**Crystals of space group Pmmm: minimum optical phonon frequency, maximum zone-centre phonon frequency without LO shift, formation energy and volume per atom**

We calculated the minimum optical phonon frequency, maximum zone-centre phonon frequency without LO shift, formation energy and volume per atom of 6 crystals of space group Pmmm with PET-OMAD-S, using UPET. The results are summarized in the table.

```
crystal	min. optical phonon at Γ (cm⁻¹)	max. phonon at Γ, no LO shift (cm⁻¹)	formation energy (eV/atom)	volume per atom (Å³)
ZrNb7N8	-265.58	613.3	-1.28	10.6
Ti2VMoSi4	-90.78	416.9	-0.46	13.8
Hf7VSi8	-62.44	354.5	-0.49	16.7
Hf7TaSi8	-41.53	348.1	-0.50	17.0
HfTaSiGe	-48.81	345.7	-0.37	16.8
Zr2SiGeTe8	-56.32	233.3	-0.22	30.4
```

As a rule, the minimum optical phonon frequency is higher where the volume per atom is larger, though the trend is not strict. One exception is Zr2SiGeTe8. Its volume per atom of 30.4 Å³ is larger than the 17.0 Å³ of Hf7TaSi8, but its minimum optical phonon frequency, -56.32 cm⁻¹, is lower than that of Hf7TaSi8, -41.53 cm⁻¹. The mean minimum optical phonon frequency is -50.93 cm⁻¹ among the 3 crystals that contain hafnium and -137.56 cm⁻¹ among those that do not. When reading the phonon frequencies in this table, treat a negative value as an imaginary frequency. It indicates that this form of the structure is not stable. Some of these crystals exist only on paper, and calculations of this kind do not show which of them can be made.